For 10 films that contain lanthanum, the ionisation energy and surface energy were obtained from PBEsol calculations carried out in the unnamed plane-wave code, and the results are compiled below.

<table>
<tr><th>crystal</th><th>crystal structure</th><th>film</th><th>ionisation energy (eV)</th><th>surface energy (J/m²)</th></tr>
<tr><td>LaTaO4(010)</td><td>P2/c</td><td>11.3 Å</td><td>6.8</td><td>0.6</td></tr>
<tr><td>LaSO(110)</td><td>Cmce</td><td>8.0 Å</td><td>3.6</td><td>1.0</td></tr>
<tr><td>La5As4P(100)</td><td>Immm</td><td>8.6 Å</td><td>3.4</td><td>1.2</td></tr>
<tr><td>LaNiBi(110)</td><td>half-Heusler</td><td>11.7 Å</td><td>3.4</td><td>1.0</td></tr>
<tr><td>LaOF(0001)</td><td>R-3m</td><td>20.1 Å</td><td>5.6</td><td>0.9</td></tr>
<tr><td>LaRhO3(001)</td><td>Pnma</td><td>5.4 Å</td><td>4.4</td><td>1.3</td></tr>
<tr><td>LaBiTeO2(100)</td><td>I4mm</td><td>4.0 Å</td><td>4.5</td><td>0.6</td></tr>
<tr><td>LaSbO4(010)</td><td>Pbcn</td><td>12.9 Å</td><td>5.3</td><td>1.0</td></tr>
<tr><td>LaTaSiGeO8(100)</td><td>I-4m2</td><td>6.9 Å</td><td>7.2</td><td>0.6</td></tr>
<tr><td>La3YO6(11-20)</td><td>P3m1</td><td>3.8 Å</td><td>4.2</td><td>1.0</td></tr>
</table>

A higher ionisation energy is generally accompanied by a lower surface energy, although the trend is not strict. This tendency is not followed by LaRhO3(001) and LaNiBi(110). Although the ionisation energy of LaRhO3(001) is higher (4.4 eV against 3.4 eV), its surface energy of 1.3 J/m² is higher than the 1.0 J/m² of LaNiBi(110).